Results for point defects in crystals that contain copper: distance to the site's neighbours and change in volume per atom

Each of the 19 point defects in crystals that contain copper in the table has been treated with r2SCAN+D3(BJ)-ATM in the unnamed code, and the distance to the site's neighbours and change in volume per atom given there are the results of these calculations.

\begin{tabular}{lrrrr}
\hline
crystal & crystal structure & defect & mean distance to neighbours (Å) & change in volume (\%) \\
\hline
Cu2PdO4 & I4\_1/a & N-doped, cell of 28 atoms & 1.9028 & -0.6 \\
ZnCuO2 & P3m1 & N-doped, cell of 36 atoms & 1.9047 & -0.1 \\
La2CuO4 & I4/mmm & Sb-doped, cell of 35 atoms & 2.1028 & 2.3 \\
LaCuO3 & R-3c & Cl-doped, cell of 40 atoms & 2.1598 & 3.5 \\
Ca3Zn2Cu2P4 & P-3m1 & Si-doped, cell of 33 atoms & 2.3206 & 0.9 \\
CdCu2SnSe4 & I-42m & Al-doped, cell of 32 atoms & 2.4029 & -1.8 \\
Cu2AgPS4 & Pmn2\_1 & Se-doped, cell of 32 atoms & 2.4076 & 1.1 \\
SrCuP & P6\_3/mmc & Ge-doped, cell of 24 atoms & 2.4153 & 1.5 \\
CuInS2 & I-42d & Hf-doped, cell of 32 atoms & 2.4217 & 0.5 \\
ZnCu2GeS4 & Pmn2\_1 & In-doped, cell of 32 atoms & 2.4435 & 1.8 \\
SrCu2SiS4 & I-42m & Sb-doped, cell of 32 atoms & 2.4768 & 3.4 \\
Cu2ZnSnSe4 & I-4 & Li-doped, cell of 40 atoms & 2.4827 & -1.4 \\
ZnCu2SiS4 & Pmn2\_1 & Sb-doped, cell of 32 atoms & 2.5067 & 3.3 \\
ZnCu2SiSe4 & I-4 & Ga-doped, cell of 32 atoms & 2.5470 & 1.4 \\
CuSbS2 & Pnma & 6.25\% I & 2.6129 & 3.7 \\
MgCu2GeTe4 & I-42m & Pd-doped, cell of 32 atoms & 2.6184 & 0.5 \\
CuAgHgSiSe4 & I-4 & In-doped, cell of 32 atoms & 2.7389 & 0.7 \\
InCuTe2 & I-42d & Ag-doped, cell of 32 atoms & 2.7476 & 1.5 \\
ZnCu2GeTe4 & I-4 & In-doped, cell of 40 atoms & 2.7791 & 0.7 \\
\hline
\end{tabular}

Of the crystals listed, CuSbS2 with 6.25% I has the largest change in volume per atom, at 3.7 %, and Al-doped CdCu2SnSe4 the smallest, at −1.8 %. No clear relation between change in volume per atom and distance to the site's neighbours emerges from this table. Averaged over the 4 crystals that contain selenium, the change in volume per atom is −0.3 %, whereas the others average 1.6 %.